Consider 13 films that contain nickel. For each of them, work function and density of states near the Fermi level were calculated with PBE, using CP2K, and the results are collected in the table. These values were computed on structures relaxed beforehand with PBEsol.

```
crystal           crystal structure                     film  work function (eV)  DOS within 0.2 eV of the Fermi level (states/eV per atom)
GaNi3(111)               Cu3Au type                    8.1 Å                 4.9                                                       0.93
NiB(001)                       Cmcm                   10.4 Å                 5.1                                                       0.29
In3Ni5Ge2(10-10)                  –   8 Å, Ge at the surface                 4.6                                                       0.71
MgNi2Sn(110)                Heusler                   10.8 Å                 4.3                                                       0.56
NiRuSi4(101)                 P4/mmm                    9.5 Å                 5.1                                                       0.52
NiCu5(010)                     C2/m                   15.1 Å                 4.5                                                       0.45
CoNiSi(010)                    Pnma                    5.5 Å                 4.8                                                       1.16
NiW3(111)                Cu3Au type                   11.2 Å                 5.0                                                       0.96
NiIrRuSi6(100)                 Imm2                    5.8 Å                 4.9                                                       0.30
NiSi(001)                         –  11 Å, Ni at the surface                 4.4                                                       0.38
NiPd2IrGe2(100)              P4/nmm                    3.7 Å                 4.9                                                       0.72
Al3NiRu2(100)                  Cmmm                    4.1 Å                 4.8                                                       0.95
Al2NiRu(110)                 P4/mmm                   10.5 Å                 4.9                                                       0.52
```

Comparing work function with density of states near the Fermi level row by row, no consistent pattern appears. Reading down the column, CoNiSi(010) has the highest density of states near the Fermi level, 1.16 states/eV per atom, and NiB(001) the lowest, 0.29 states/eV per atom.